The table below lists the densities of states near the Fermi level of 12 crystals of space group P-6m2, which we calculate with PBEsol in Quantum ESPRESSO 7.5. The crystal structures used here are relaxed beforehand with PBE. The mean atomic mass needs no calculation, since the formula fixes it.

```
crystal     DOS within 0.2 eV of the Fermi level (states/eV per atom)  mean atomic mass (u)
V4ZnPbC2                                                         0.76                    63
Pd4SiGe                                                          0.51                    88
Ni3Pt                                                            2.05                    93
Y2MgGeS6                                                         0.42                    47
Ni2Cu3Ag3                                                        0.52                    79
Al6NiPt                                                          0.49                    52
Pt4Si3Ge3                                                        0.36                   108
Nb2CO                                                            0.13                    53
Ni2Ru2SiGe                                                       0.79                    70
Al3Ni2Cu3                                                        0.49                    49
Mg2In3Ag3                                                        0.30                    90
Ti4ZnPbC2                                                        0.48                    61
```

At the top of the range for density of states near the Fermi level stands Ni3Pt with 2.05 states/eV per atom. At the bottom stands Nb2CO with 0.13 states/eV per atom. Sorting by density of states near the Fermi level does not bring the mean atomic mass values into any clear order. Averaging the density of states near the Fermi level gives 0.97 states/eV per atom over the 3 crystals that contain platinum and 0.49 states/eV per atom over the others.